VASP was used to calculate mean nearest-neighbour distance and effective electron mass at the PBE level for 8 crystals of space group F-43m, and the table reports the values obtained.

| crystal | mean nearest-neighbour distance (Å) | electron mass (mₑ) |
|---|---|---|
| ZnCdCo4O8 | 1.95 | 1.05 |
| PbBIF4 | 1.96 | 1.24 |
| MgMnRh4O8 | 2.05 | 0.61 |
| K2MgSiO4 | 2.11 | 0.46 |
| K2MgZrO4 | 2.37 | 0.50 |
| K2ZrZnO4 | 2.38 | 0.51 |
| CaZnCr4S8 | 2.42 | 0.54 |
| CsRbInAgCl6 | 2.82 | 0.27 |

Effective electron mass and mean nearest-neighbour distance tend to move in opposite directions in this table. The tendency does not hold for CaZnCr4S8 compared with K2MgSiO4. Although the effective electron mass of CaZnCr4S8 is larger (0.54 mₑ against 0.46 mₑ), its mean nearest-neighbour distance, 2.42 Å, is larger than the 2.11 Å of K2MgSiO4. The largest value of mean nearest-neighbour distance is found for CsRbInAgCl6, the smallest for ZnCdCo4O8. The two values are 2.82 Å and 1.95 Å.